I ran PBEsol calculations in VASP 6.6.1 for 10 crystals of space group I-42m that contain oxygen, and the table gives the lattice parameter c and elastic constant C33 that came out of them.

```
crystal,c (Å),C33 (GPa)
K3TaO8,7.7878,45
Al4CN2O,8.9812,276
KLi2AsO4,7.0659,72
Rb3NbO8,7.9466,43
CaAg2GeO4,9.8357,102
Li3VO4,8.6199,96
Rb2KNbO8,7.7773,42
KNa2AsO4,7.3129,42
Li3BiO4,9.1177,74
Cs3TaO8,8.1994,42
```

Crystals with a higher elastic constant C33 mostly have a larger lattice parameter c as well. KLi2AsO4 and Cs3TaO8 go against this: with 72 GPa against 42 GPa, KLi2AsO4 has the higher elastic constant C33, while its lattice parameter c (7.0659 Å) is smaller than that of Cs3TaO8 (8.1994 Å).